This table holds the maximum gap near the Fermi level and maximum atomic spin moment of 8 point defects in crystals that contain titanium, calculated with PBE in CP2K.

```
crystal,crystal structure,defect,max. gap near the Fermi level (eV),max. spin moment of an atom (μB)
Zr2HfTiO8,I-42m,"V-doped, cell of 48 atoms",2.1,1.01
TiPtGe,half-Heusler,"Ge-on-Pt antisite, cell of 24 atoms",0.4,0.93
TiGeO4,Cmmm,"V-doped, cell of 24 atoms",0.5,0.96
HfTi3O8,P2/m,12.5% N,0.4,0.85
TiO2,I4_1/amd,"12.5% N, +2.4% biaxial strain in the (001) plane",0.4,0.83
ZrHfTi2O8,Cmm2,"O vacancy (site 4 of 4), cell of 23 atoms",2.1,0.85
TiSiO4,Cmmm,"Si vacancy, cell of 23 atoms",1.2,1.06
BaTiO3,P4mm,"Ba vacancy, cell of 29 atoms",2.0,0.05
```

Set side by side, the maximum atomic spin moments and maximum gaps near the Fermi level of these crystals show no clear pattern.